Crystals that contain indium and their calculated density and volume per atom

Calculated values of the density and volume per atom for 10 crystals that contain indium are summarized below. The calculations used PBE as implemented in the unnamed code. Unlike the other columns, the mean atomic mass is fixed by the formula and was not calculated.

| crystal | density (g/cm³) | mean atomic mass (u) | volume per atom (Å³) |
|---|---|---|---|
| Mg6InAg (P4/mmm) | 3.5 | 46.06 | 21.62 |
| Mg6InCd (P4/mmm) | 3.4 | 46.63 | 22.50 |
| Al2InAsP2 (P3m1) | 3.6 | 50.94 | 23.51 |
| GaIn3O6 (R32) | 6.8 | 51.02 | 12.43 |
| GaInN2 (P-4m2) | 6.4 | 53.14 | 13.80 |
| AlInSbAs (P3m1) | 4.7 | 84.62 | 29.80 |
| GaIn3As4 (P3m1) | 5.3 | 89.23 | 28.16 |
| LaMg2In9 (P-3m1) | 6.4 | 101.74 | 26.39 |
| InGeBiSe4 (I-4m2) | 6.3 | 101.76 | 26.81 |
| GaIn4Sb5 (R3m) | 5.4 | 113.78 | 35.23 |

The mean atomic mass and the volume per atom broadly rise together: a higher mean atomic mass usually goes with a larger volume per atom. An example that departs from the trend is GaIn3O6. Its mean atomic mass of 51.02 u lies above the 46.06 u of Mg6InAg, yet its volume per atom is smaller: 12.43 Å³ against 21.62 Å³. The volume per atom ranges from 12.43 Å³ for GaIn3O6 to 35.23 Å³ for GaIn4Sb5.